The table below collects the gap between filled and empty levels, maximum shift of a host atom and defect formation energy for 11 point defects in crystals that contain titanium, computed with PBEsol in GPAW 26.7.0.

| crystal | crystal structure | defect | gap between filled and empty levels (eV) | max. shift of a host atom (Å) | defect formation energy (eV) |
|---|---|---|---|---|---|
| TiSiC2 | P3m1 | C-on-Si antisite, cell of 36 atoms | 0.848 | 0.28 | 4.551 |
| ZrTiS4 | P2_1/m | Zr vacancy, cell of 23 atoms | 0.614 | 1.33 | 6.223 |
| TiSeS | – | S-on-Se antisite, sheet, cell of 36 atoms | 0.000 | 0.03 | -0.322 |
| ZrHfTi2O8 | Pm | H interstitial, cell of 25 atoms | 0.000 | 0.15 | 0.708 |
| TiRuTe | half-Heusler | Ru-on-Te antisite, cell of 24 atoms | 0.034 | 0.10 | 4.094 |
| TiSi4C5 | P3m1 | Si vacancy (site 1 of 4), cell of 39 atoms | 0.544 | 1.28 | 5.083 |
| TiPtGe | I-4m2 | Ge vacancy, +0.8% biaxial strain in the (001) plane, cell of 23 atoms | 0.000 | 0.04 | 4.121 |
| TiS2 | Fd-3m | Ti vacancy, cell of 23 atoms | 0.000 | 0.43 | 3.275 |
| ZrTiO4 | Pmc2_1 | O vacancy (next to 2 Zr), cell of 23 atoms | 0.071 | 0.51 | 6.380 |
| MgTiB2O6 | R-3 | Mg-on-Ti antisite, cell of 40 atoms | 0.000 | 0.11 | 5.893 |
| TiO2 | Pbcn | O vacancy, cell of 23 atoms | 0.152 | 0.26 | 5.442 |

If we look down the maximum shift of a host atom column, the Zr vacancy in ZrTiS4 has the largest maximum shift of a host atom, 1.33 Å, while the S-on-Se antisite in TiSeS has the smallest maximum shift of a host atom, 0.03 Å. On the whole, maximum shift of a host atom and gap between filled and empty levels go up together, in the sense that crystals whose maximum shift of a host atom is larger mostly have a larger gap between filled and empty levels. One exception is the Ti vacancy in TiS2 against the Ru-on-Te antisite in TiRuTe: the Ti vacancy in TiS2 has the larger maximum shift of a host atom (0.43 Å against 0.10 Å), yet its gap between filled and empty levels is smaller, 0.000 eV against 0.034 eV.

Here we treat the defects as neutral, and the energies assume atoms are exchanged with the pure elements.